# Calculated volume per atom, effective hole mass and minimum direct gap of crystals that contain germanium

For 8 crystals that contain germanium, the volume per atom, effective hole mass and minimum direct gap were calculated with r2SCAN, using VASP. The table collects the results. Unlike the other columns, the mean atomic mass comes from the chemical formula, not from the calculations.

| crystal | structure | volume per atom (Å³) | mean atomic mass (u) | hole mass (mₑ) | minimum direct gap (eV) |
|---|---|---|---|---|---|
| RbGeBr3 | cubic perovskite | 33.04 | 80 | 0.05 | 0.57 |
| Ge2TeS | Cm | 24.78 | 76 | 0.33 | 0.76 |
| SiGe9 | Imm2 | 22.52 | 68 | 0.07 | 0.66 |
| Ti2GeO6 | C222 | 18.98 | 29 | 2.33 | 4.17 |
| Y2Ge2O7 | C2/m | 14.13 | 40 | 2.74 | 4.70 |
| GeSn3O8 | Immm | 11.44 | 46 | 1.40 | 1.72 |
| Ge2C3 | R-3m | 10.91 | 36 | 0.26 | 0.38 |
| ZrGe5N8 | R-3m | 10.67 | 40 | 0.45 | 1.25 |

The minimum direct gap ranges from 0.38 eV for Ge2C3 to 4.70 eV for Y2Ge2O7. The minimum direct gap and the effective hole mass tend to rise together: a larger minimum direct gap usually comes with a larger effective hole mass. Compare RbGeBr3 with Ge2C3: a larger minimum direct gap for RbGeBr3 (0.57 eV against 0.38 eV) comes with a smaller effective hole mass (0.05 mₑ against 0.26 mₑ). For the minimum direct gap, the mean is 3.53 eV over the 3 crystals that contain oxygen and 0.72 eV over all others.